**Crystals of the CdI2 type with their computed density of states near the Fermi level, Fermi velocity and lattice parameter a**

The table below lists the density of states near the Fermi level, Fermi velocity and lattice parameter a of 16 crystals of the CdI2 type. All values were calculated with PBEsol in SIESTA 5.4.2.

| crystal | DOS within 0.2 eV of the Fermi level (states/eV per atom) | mean Fermi velocity (×10⁵ m/s) | a (Å) |
|---|---|---|---|
| Ag2Au | 0.260 | 13.445 | 2.89 |
| Cu2Au | 0.281 | 10.875 | 2.74 |
| Al2Cd | 0.338 | 12.354 | 2.91 |
| Cu2Pt | 0.339 | 8.595 | 2.65 |
| ZnAl2 | 0.343 | 12.932 | 2.79 |
| MgAl2 | 0.359 | 11.660 | 2.96 |
| BaSi2 | 0.360 | 6.007 | 4.06 |
| Al2Ga | 0.380 | 14.296 | 2.86 |
| NaGe2 | 0.457 | 5.040 | 4.04 |
| Al2Sn | 0.469 | 13.640 | 3.16 |
| Nb2C | 0.477 | 3.018 | 3.11 |
| In2Ni | 0.614 | 5.714 | 3.17 |
| Co2Cu | 0.762 | 3.645 | 2.47 |
| Co2Pd | 0.823 | 3.858 | 2.59 |
| Sc2C | 0.888 | 2.173 | 3.29 |
| Co2Ni | 0.936 | 3.363 | 2.45 |

At 4.06 Å, BaSi2 tops the table in lattice parameter a, while Co2Ni sits at the bottom with 2.45 Å. There is no clear trend linking the lattice parameter a to the density of states near the Fermi level in this set. If you separate out the 3 crystals that contain cobalt, their mean lattice parameter a comes to 2.50 Å. The remaining crystals have a mean of 3.13 Å.